## Crystals of space group P-43m, calculated lattice parameter a and formation energy

The table lists the lattice parameter a and formation energy of 6 crystals of space group P-43m, calculated with rVV10 in VASP. Mean atomic masses follow from the formulas, not from the calculations.

```
crystal  mean atomic mass (u)   a (Å)  formation energy (eV/atom)
ScAl3N4                    23  4.5420                       -1.49
TiAl3N4                    23  4.4847                       -1.33
GaAl3N4                    26  4.4541                       -1.27
In4P3N                     71  5.7546                       -0.06
In4As3N                    87  5.9358                       -0.02
In4Sb3N                   105  6.2700                        0.13
```

A higher mean atomic mass tends to go with a larger lattice parameter a. GaAl3N4 is an exception: its mean atomic mass is higher than that of ScAl3N4 (26 u against 23 u), yet its lattice parameter a is smaller (4.4541 Å against 4.5420 Å).